We calculated the volume per atom and density of 15 crystals that contain barium with PBEsol+U, using VASP. The results are summarized in the table.

```
crystal,volume per atom (Å³),density (g/cm³)
Ba3CdP2O (P4/mmm),31.279,4.6
BaSrMg4Sb4 (P2/m),30.796,4.4
Ba2TiPbO6 (Fm-3m),14.325,7.3
BaSnO3 (cubic perovskite),14.128,7.1
Ba2ZrTiO6 (Amm2),13.898,6.1
Ba2FePbO6 (Fm-3m),13.802,7.6
Ba2HfTiO6 (Amm2),13.680,7.2
Ba2HfTiO6 (Fm-3m),13.614,7.3
Ba2TiSnO6 (Amm2),13.548,6.6
Ba2TiSnO6 (Fm-3m),13.546,6.6
BaMnO3 (P6_3/mmc),13.542,5.9
BaSrZrTiO6 (F-43m),13.362,5.7
BaTiO3 (cubic perovskite),12.826,6.0
BaHfAl2O6 (R32),10.690,7.2
BaTiAl2O6 (R32),10.660,5.2
```

At 7.6 g/cm³, the density of Ba2FePbO6 is the highest in the set. At the other end is BaSrMg4Sb4, with 4.4 g/cm³. No clear trend links the volume per atom to the density in the data shown. To obtain density in g/cm³, divide the mean atomic mass in u by the volume per atom in Å³ and multiply by 1.6605. For Ba2FePbO6 and BaMnO3, the volume per atom is almost the same (13.802 Å³ against 13.542 Å³), whereas the density differs clearly (7.6 g/cm³ against 5.9 g/cm³).

Calculations of this kind do not show whether all of these crystals can be made, and some of them exist only on paper.